For 7 crystals that contain arsenic, the mean nearest-neighbour distance, density of states near the Fermi level and formation energy were calculated with LDA in the unnamed code, and the table gathers the results.

| crystal | mean nearest-neighbour distance (Å) | DOS within 0.2 eV of the Fermi level (states/eV per atom) | formation energy (eV/atom) |
|---|---|---|---|
| Hg2AsI (R3m) | 2.639 | 0.1 | −0.1681 |
| Ga2In2As3F3 (R3) | 2.267 | 0.2 | −0.8715 |
| LaFeAsS (P4/nmm) | 2.562 | 0.5 | −1.0984 |
| LaFeAsO (P4/nmm) | 2.305 | 0.5 | −2.0025 |
| SrVNiAs2 (I-4m2) | 2.536 | 0.5 | −0.7439 |
| LaFeAsSe (P4/nmm) | 2.631 | 0.6 | −1.0052 |
| SrTaNiAs2 (I-4m2) | 2.624 | 0.9 | −0.6629 |

Hg2AsI has the lowest density of states near the Fermi level in the set, 0.1 states/eV per atom, while that of SrTaNiAs2 is the highest, at 0.9 states/eV per atom. In this table, formation energy and density of states near the Fermi level show no clear relation.